For 10 crystals of space group Cm that contain carbon, we worked out the shear modulus, density and bulk modulus. The method was GFN1-xTB, and the program was tblite 0.8.0. The table shows the values.

<table>
<tr><th>crystal</th><th>shear modulus (GPa)</th><th>density (g/cm³)</th><th>bulk modulus (GPa)</th></tr>
<tr><td>Ti3VC2N2</td><td>122.1</td><td>5.7</td><td>248.1</td></tr>
<tr><td>Si4GeC5</td><td>131.6</td><td>3.5</td><td>196.6</td></tr>
<tr><td>Si4SnC5</td><td>121.8</td><td>4.2</td><td>194.9</td></tr>
<tr><td>Si4PbC5</td><td>117.0</td><td>5.2</td><td>183.0</td></tr>
<tr><td>Si2Ge3C5</td><td>111.3</td><td>4.6</td><td>170.7</td></tr>
<tr><td>Si5GeSnC3</td><td>52.1</td><td>3.9</td><td>111.7</td></tr>
<tr><td>NbSi3Ge2C2</td><td>38.3</td><td>4.7</td><td>94.1</td></tr>
<tr><td>Si5Ge4SnC2</td><td>45.0</td><td>4.2</td><td>92.2</td></tr>
<tr><td>Si6Ge4SnC</td><td>36.9</td><td>3.9</td><td>84.6</td></tr>
<tr><td>Si5Ge5PbC</td><td>39.0</td><td>4.6</td><td>81.5</td></tr>
</table>

Ti3VC2N2 has the highest density in the table, at 5.7 g/cm³. Si4GeC5 has the lowest density, at 3.5 g/cm³. We see no clear link between the bulk modulus and the density here. In the series Si4GeC5 3.5 g/cm³, Si4SnC5 4.2 g/cm³, Si4PbC5 5.2 g/cm³, one element moves down its group. The density goes up every time. The 7 crystals that contain germanium have a mean density of 4.2 g/cm³. For the rest, the mean is 5.0 g/cm³.